**Calculated shear modulus, volume per atom, density and transverse speed of sound of crystals that contain hafnium**

Calculations with MACE-MPA-0 in MACE were carried out for 13 crystals that contain hafnium. The table gives the resulting shear modulus, volume per atom, density and transverse speed of sound.

```json
[
  {"crystal": "Hf3Ti2Nb2C7 (Imm2)", "shear modulus (GPa)": 191.24, "volume per atom (Å³)": 11.603, "density (g/cm³)": 9.211, "transverse speed of sound (km/s)": 4.557},
  {"crystal": "Hf2TiC2N (P-3m1)", "shear modulus (GPa)": 181.69, "volume per atom (Å³)": 11.510, "density (g/cm³)": 10.649, "transverse speed of sound (km/s)": 4.131},
  {"crystal": "Zr3HfV2N6 (P-3m1)", "shear modulus (GPa)": 108.44, "volume per atom (Å³)": 11.275, "density (g/cm³)": 7.831, "transverse speed of sound (km/s)": 3.721},
  {"crystal": "Ba3Hf2SnO9 (P-3m1)", "shear modulus (GPa)": 91.27, "volume per atom (Å³)": 14.763, "density (g/cm³)": 7.736, "transverse speed of sound (km/s)": 3.435},
  {"crystal": "Hf2VN3 (P-3m1)", "shear modulus (GPa)": 124.03, "volume per atom (Å³)": 10.724, "density (g/cm³)": 11.612, "transverse speed of sound (km/s)": 3.268},
  {"crystal": "Sr2HfTaO6 (P4/mmm)", "shear modulus (GPa)": 78.34, "volume per atom (Å³)": 13.784, "density (g/cm³)": 7.597, "transverse speed of sound (km/s)": 3.211},
  {"crystal": "ZrHf3Si2C2 (Pm)", "shear modulus (GPa)": 75.13, "volume per atom (Å³)": 14.330, "density (g/cm³)": 10.239, "transverse speed of sound (km/s)": 2.709},
  {"crystal": "HfW2N3 (I4/mmm)", "shear modulus (GPa)": 92.34, "volume per atom (Å³)": 11.080, "density (g/cm³)": 14.692, "transverse speed of sound (km/s)": 2.507},
  {"crystal": "Hf3TiGe4 (Cmmm)", "shear modulus (GPa)": 47.37, "volume per atom (Å³)": 19.139, "density (g/cm³)": 9.477, "transverse speed of sound (km/s)": 2.236},
  {"crystal": "HfMoC (P3m1)", "shear modulus (GPa)": 54.76, "volume per atom (Å³)": 13.665, "density (g/cm³)": 11.603, "transverse speed of sound (km/s)": 2.172},
  {"crystal": "HfCdO3 (R32)", "shear modulus (GPa)": 36.00, "volume per atom (Å³)": 13.530, "density (g/cm³)": 8.318, "transverse speed of sound (km/s)": 2.080},
  {"crystal": "Hf2TeSO2 (P2_1)", "shear modulus (GPa)": 36.48, "volume per atom (Å³)": 16.770, "density (g/cm³)": 9.054, "transverse speed of sound (km/s)": 2.007},
  {"crystal": "Hf3Bi2S3 (P-62m)", "shear modulus (GPa)": 30.47, "volume per atom (Å³)": 23.823, "density (g/cm³)": 9.145, "transverse speed of sound (km/s)": 1.825}
]
```

At the two ends of the range in shear modulus are Hf3Bi2S3, with 30.47 GPa, and Hf3Ti2Nb2C7, with 191.24 GPa. There is a general tendency for the transverse speed of sound to be higher in crystals with a higher shear modulus. Not every pair follows the trend, however. HfW2N3 has a higher shear modulus than Sr2HfTaO6, with 92.34 GPa compared with 78.34 GPa, but its transverse speed of sound of 2.507 km/s is lower than the 3.211 km/s of Sr2HfTaO6. Averaged over the 3 crystals that contain titanium, the shear modulus is 140.10 GPa. For the others, the average is 72.73 GPa.